Crystals that contain gallium: formation energy, band gap and volume per atom

The table below lists formation energy, band gap and volume per atom for 9 crystals that contain gallium. All values were calculated with r2SCAN in VASP.

```
crystal                   formation energy (eV/atom)  band gap (eV)  volume per atom (Å³)
Zr6GaTe2 (P-62m)                              -0.699            0.0                 21.90
Al2Ga2SbP3 (Pm)                               -0.498            0.8                 22.29
ZrHf3Ga2 (Fmm2)                               -0.483            0.0                 19.69
GaInSe2 (P4/mmm)                              -0.456            0.0                 23.00
Ga2InAs3 (P3m1)                               -0.407            0.3                 24.65
Ga3CuAsPTe2 (I2_12_12_1)                      -0.390            0.5                 24.27
Zr3Ga (Cu3Au type)                            -0.360            0.0                 20.49
GaIn3Sb2As2 (Pmm2)                            -0.281            0.0                 30.26
GaHgSbTe (R3m)                                -0.206            0.0                 31.95
```

GaHgSbTe has the largest volume per atom in the table, at 31.95 Å³. ZrHf3Ga2 has the smallest, at 19.69 Å³. Crystals with a higher formation energy mostly have a larger volume per atom as well. It is a tendency, not a strict rule. Zr3Ga is one case that doesn't fit. Its formation energy of -0.360 eV/atom is higher than the -0.456 eV/atom of GaInSe2. Its volume per atom of 20.49 Å³ is smaller than the 23.00 Å³ of GaInSe2. For the 3 crystals that contain antimony, I get a mean volume per atom of 28.17 Å³. The remaining ones give 22.33 Å³.